**Computed band gaps of crystals that contain tin**

Listed here are 13 crystals that contain tin with their band gaps. These are calculated values, obtained with HSE06@PBE in GPAW, not measurements. All structures were first relaxed with r2SCAN. Only then were the listed properties calculated, with a different method. The mean atomic mass needs no calculation of this kind, since it is fixed by the formula of each crystal.

```
crystal         structure  mean atomic mass (u)  band gap (eV)
Si7Sn                  Cm                  39.4          0.671
Si11Sn               Pmm2                  35.6          0.754
Ge3Sn3N8              P-6                  49.0          1.970
SnSeS          I2_12_12_1                  76.6          2.462
Si7SnC8                Cm                  25.7          2.548
GeSnO4             I4_1/a                  42.6          3.035
SnO2               P6_422                  50.2          3.690
HfSnO4               R-3m                  60.2          3.838
ZrSi2Ge4SnO16          Cm                  33.9          3.998
SnSiO4            P-42_1m                  35.1          4.020
HfSnO4             P2_1/m                  60.2          4.585
SrCaZrSnO6          F-43m                  43.4          5.644
Sr2ZrSnO6            I4/m                  48.1          6.048
```

The band gap ranges from 0.671 eV for Si7Sn to 6.048 eV for Sr2ZrSnO6. For these crystals the mean atomic mass and the band gap appear unrelated, at least in any way that is clear from the table. Ge3Sn3N8 and Sr2ZrSnO6 have nearly the same mean atomic mass (49.0 u and 48.1 u), but clearly different band gaps: 1.970 eV and 6.048 eV. Averaged over the 8 crystals that contain oxygen, the band gap is 4.357 eV, compared with 1.681 eV for the rest.